### Mean nearest-neighbour distance and band gap of sheets that contain fluorine

Here we give the mean nearest-neighbour distance and band gap for 14 sheets that contain fluorine. These are calculated values, obtained with PBE in VASP.

| crystal | mean nearest-neighbour distance (Å) | band gap (eV) |
|---|---|---|
| InBiPF | 2.5638 | 0.77 |
| NiF2 | 2.0400 | 1.49 |
| AgF2 | 2.0995 | 0.00 |
| YF | 2.3799 | 0.00 |
| Zn2NF | 1.9889 | 0.00 |
| SnPbF8 | 1.9954 | 2.54 |
| CuAuO4F2 | 1.6329 | 1.10 |
| TiSnF8 | 1.8914 | 3.90 |
| Y2ClF | 2.4448 | 0.00 |
| ZnCdF4 | 2.1156 | 3.88 |
| ZrSnF6 | 2.0828 | 4.92 |
| LiF2 | 1.9841 | 0.00 |
| TlF | 2.4784 | 3.62 |
| InF2 | 2.3493 | 0.00 |

The band gap and the mean nearest-neighbour distance appear to vary independently here.